# Table of density of states near the Fermi level and net spin moment per atom for crystals that contain barium

The table lists the density of states near the Fermi level and net spin moment per atom of 10 crystals that contain barium, calculated with PBE in FLEUR MaX-R8.1.

| crystal | DOS within 0.2 eV of the Fermi level (states/eV per atom) | net moment per atom (μB) |
|---|---|---|
| Ba2NbRuO6 (Fm-3m) | 0.351 | 0.1 |
| Ba2TiVO6 (P4/mmm) | 0.242 | 0.1 |
| Ba2HfVO6 (P4/mmm) | 0.264 | 0.1 |
| Ba2ZrRuO6 (Fm-3m) | 0.268 | 0.2 |
| Ba2RuSnO6 (P4/mmm) | 0.305 | 0.2 |
| Ba2CoMoO6 (Fm-3m) | 0.469 | 0.3 |
| Ba2FeMoO6 (Fm-3m) | 0.216 | 0.4 |
| BaSrCoNiO5 (Pmmm) | 0.772 | 0.5 |
| BaMnIrAs2 (I-4m2) | 0.525 | 0.5 |
| Ba2NdIn (Heusler) | 5.178 | 1.1 |

- The highest density of states near the Fermi level belongs to Ba2NdIn (5.178 states/eV per atom) and the lowest to Ba2FeMoO6 (0.216 states/eV per atom).
- There is a general tendency for the net spin moment per atom to increase with the density of states near the Fermi level.
- The tendency does not hold for Ba2NbRuO6 and Ba2FeMoO6. Although Ba2NbRuO6 has the higher density of states near the Fermi level of the two (0.351 states/eV per atom, 0.216 states/eV per atom), its net spin moment per atom of 0.1 μB is smaller than the 0.4 μB of Ba2FeMoO6.